For 11 crystals that contain vanadium, the Debye temperature, mean nearest-neighbour distance and formation energy were obtained from PBEsol calculations carried out with CP2K, and the results are collected in the following table.

```
crystal       structure  elastic Debye temperature (K)  mean nearest-neighbour distance (Å)  formation energy (eV/atom)
VNiSb      half-Heusler                         333.26                                 2.54                       −0.06
VNiAs      half-Heusler                         336.52                                 2.41                       −0.19
VAlFe2          Heusler                         678.09                                 2.45                       −0.40
VB2              P6/mmm                        1156.66                                 1.91                       −0.81
V2FeW           Heusler                         468.41                                 2.55                       −0.06
VCoSn      half-Heusler                         345.27                                 2.50                       −0.03
VFeP       half-Heusler                         634.36                                 2.29                       −0.77
Zr3VC4            Pm-3m                         748.83                                 2.28                       −0.69
Ti2TaVSi4          Pmmm                         461.84                                 2.54                       −0.48
VFeSb      half-Heusler                         364.68                                 2.50                       −0.13
VFeBi      half-Heusler                         197.59                                 2.56                        0.29
```

Among the crystals in the table, VB2 has the highest Debye temperature, at 1156.66 K, while VFeBi has the lowest, at 197.59 K. As a rule, those crystals whose formation energy is higher have a Debye temperature that is lower. Not every pair follows the trend. V2FeW, whose formation energy is higher than that of VNiAs (−0.06 eV/atom versus −0.19 eV/atom), has a Debye temperature of 468.41 K, which is higher than the 336.52 K found for VNiAs.